# Calculated extinction coefficient at 589 nm and extinction coefficient at 193 nm for crystals of three elements

This entry records extinction coefficient at 589 nm and extinction coefficient at 193 nm of 14 crystals of three elements. The values were calculated with LDA, using Elk 10.4.9. The crystal structures had been relaxed with r2SCAN beforehand.

| crystal | extinction coefficient at 589 nm | extinction coefficient at 193 nm |
|---|---|---|
| NbCo2Ag (Heusler) | 3.4 | 1.8 |
| CdSnP2 (P-4m2) | 0.8 | 2.5 |
| TiPbSe3 (cubic perovskite) | 2.9 | 1.2 |
| Pb3Te2Se (I4/mmm) | 5.6 | 1.6 |
| ZrHf2N2 (R3m) | 3.0 | 2.1 |
| Al7InAs8 (P-3m1) | 3.8 | 2.8 |
| Ge3Te2Se (I4/mmm) | 6.3 | 1.8 |
| PbTiO3 (cubic perovskite) | 0.0 | 2.4 |
| Ba3P2S8 (P-3m1) | 0.0 | 1.5 |
| NbCo2Ag (Pm-3m) | 4.3 | 2.1 |
| Ba3As2S8 (P-3m1) | 0.2 | 2.1 |
| CdPbP2 (P-4m2) | 1.3 | 2.3 |
| Al7InP8 (P-3m1) | 3.1 | 3.0 |
| Ba2CuO3 (Immm) | 0.4 | 0.7 |

Across these crystals, the extinction coefficient at 589 nm showed no clear dependence on the extinction coefficient at 193 nm. At the top of the range in extinction coefficient at 193 nm stood Al7InP8 with 3.0, and at the bottom Ba2CuO3 with 0.7.